## Films that contain silicon and their calculated ionisation energy, band gap and electron affinity

For 10 films that contain silicon, the table reports ionisation energy, band gap and electron affinity as obtained from calculations with LDA. These calculations were carried out in GPAW. The atomic positions and cell shapes had been optimised with r2SCAN in advance.

```
crystal         crystal structure              film  ionisation energy (eV)  band gap (eV)  electron affinity (eV)
SiGeO4(010)                  Cmmm            12.3 Å                     8.0           2.29                     5.7
CuSiAsS(11-20)                R3m             9.4 Å                     5.3           0.31                     5.0
CdSiTeC(11-20)                R3m             7.8 Å                     5.3           0.67                     4.7
Al2SiGeO7(010)                 Cm            11.8 Å                     7.3           2.78                     4.5
SiGe2(100)                   C2/m  17.8 Å, H-capped                     4.3           0.82                     3.5
SiGe(010)                      Cm   5.9 Å, H-capped                     4.7           1.43                     3.3
Mg2Si(111)           antifluorite             7.3 Å                     3.6           0.68                     2.9
MgSiO3(001)                  C2/c             4.9 Å                     6.1           3.38                     2.7
SiO2(100)                P4_12_12             7.6 Å                     7.9           5.76                     2.1
K2SiF6(110)                 Fm-3m             5.7 Å                     8.3           6.64                     1.7
```

The data show a tendency for the electron affinity and the band gap to move in opposite directions. A crystal with a larger electron affinity mostly has a smaller band gap. The trend does not hold for SiGeO4(010) relative to Mg2Si(111). The electron affinity is larger for SiGeO4(010) (5.7 eV) than for Mg2Si(111) (2.9 eV). The band gap of SiGeO4(010) (2.29 eV) is nonetheless larger than that of Mg2Si(111) (0.68 eV). The electron affinity ranges from 1.7 eV for K2SiF6(110) to 5.7 eV for SiGeO4(010).